### The formation energy and density of crystals that contain zinc, as calculated

Here are 15 crystals that contain zinc with their formation energy and density, calculated with PBEsol using VASP.

| crystal | structure | formation energy (eV/atom) | density (g/cm³) |
|---|---|---|---|
| Ca2ZnWO6 | I4/m | -2.5193 | 6.045 |
| Mg3Zn2CdO6 | P1 | -2.0151 | 4.562 |
| Zn3CuO4 | P3m1 | -1.2092 | 5.745 |
| Mg2Zn2Te3Se | R3m | -0.6245 | 4.585 |
| ZnGa4CdSe8 | C2 | -0.5834 | 5.291 |
| Eu2ZnAl3 | R-3m | -0.4227 | 6.079 |
| ZnHgSe2 | R3m | -0.4018 | 6.883 |
| Na2Zn2SiSe | P4mm | -0.3340 | 3.853 |
| ZnCdPb10Te12 | C2/m | -0.3188 | 8.169 |
| ZnSn2Te3 | P-3m1 | -0.2324 | 6.759 |
| Zn2AlCo3 | I4/mmm | -0.2051 | 8.205 |
| HgZnTe2 | P2 | -0.1673 | 7.844 |
| ZnCo3PdPt3 | P4mm | -0.1561 | 14.772 |
| Zr4Ti4ZnAg3 | I4mm | -0.0828 | 7.150 |
| ZnHg2N2 | I4/mmm | 0.8467 | 10.729 |

Crystals with a higher formation energy mostly have a higher density as well, though not in every case. Na2Zn2SiSe and Ca2ZnWO6 go the other way. The formation energy is -0.3340 eV/atom for Na2Zn2SiSe and -2.5193 eV/atom for Ca2ZnWO6, so higher for Na2Zn2SiSe, but the density of Na2Zn2SiSe is lower, 3.853 g/cm³ against 6.045 g/cm³. Of all the crystals here, ZnCo3PdPt3 has the highest density (14.772 g/cm³) and Na2Zn2SiSe the lowest (3.853 g/cm³).